**Calculated elastic constant C44 and basal-plane product of resistivity and mean free path for crystals of three elements**

The following table gives calculated values of elastic constant C44 and basal-plane product of resistivity and mean free path for 11 crystals of three elements. All calculations used PBEsol and were run in VASP.

```
crystal   structure  C44 (GPa)  basal-plane product of resistivity and mean free path (×10⁻¹⁶ Ω m²)
V2AlC          R-3m      34.41                                                               10.868
CuAg2Sn       I-4m2      37.82                                                               11.141
Ta2VMo3      P4/mmm      53.03                                                                6.432
TaSiC2         P3m1      68.41                                                               14.594
NbCu2Ir      P4/mmm      78.37                                                                5.675
Al2PtRh      P4/mmm     100.43                                                                7.589
HfNiGe       P6_3mc     107.45                                                               40.682
FeCo2Ni      P4/mmm     128.15                                                                6.792
TaNbC2        P-3m1     140.46                                                               13.242
HfTi2N3      I4/mmm     146.76                                                                6.040
Mo2Si3Ge       P4mm     192.82                                                               61.596
```

The elastic constant C44 is highest for Mo2Si3Ge and lowest for V2AlC, at 192.82 GPa and 34.41 GPa respectively. The elastic constant C44 and the basal-plane product of resistivity and mean free path show no clear relation in this table.